### The densities of states near the Fermi level of crystals that contain cadmium

Using LDA calculations run in FLEUR, the densities of states near the Fermi level were determined for 9 crystals that contain cadmium. The results are shown below. The crystal structures used here had been relaxed beforehand with PBE. Unlike the other columns, the mean atomic mass does not come from the calculations. It is fixed by the formula of each crystal.

```
crystal     structure  mean atomic mass (u)  DOS within 0.2 eV of the Fermi level (states/eV per atom)
In2Cd3          P-3m1                 113.4                                                       0.41
Cd2AgAu       Heusler                 132.4                                                       0.26
Ti2Cd          I4/mmm                  69.4                                                       0.69
CdSnSeS        P4/mmm                  85.5                                                       0.19
Mn3CdTe4        P-3m1                  98.5                                                       0.79
MgCd3            R-3m                  90.4                                                       0.36
Cd3Pb            R-3m                 136.1                                                       0.38
Cd3Pb3B2C2      P-6m2                 100.4                                                       0.43
Cd3Si3B2C2      P-6m2                  46.7                                                       0.26
```

Within this set, the mean atomic mass of a crystal gives little indication of its density of states near the Fermi level. Of the crystals listed, Mn3CdTe4 has the highest density of states near the Fermi level (0.79 states/eV per atom), while the lowest density of states near the Fermi level belongs to CdSnSeS (0.19 states/eV per atom). Comparing Mn3CdTe4 with Cd3Pb3B2C2 is instructive here: their mean atomic mass differs only slightly, 98.5 u against 100.4 u, while their density of states near the Fermi level is clearly different, 0.79 states/eV per atom against 0.43 states/eV per atom. These calculations do not settle whether every crystal listed can be made, and some of them have so far existed only on paper.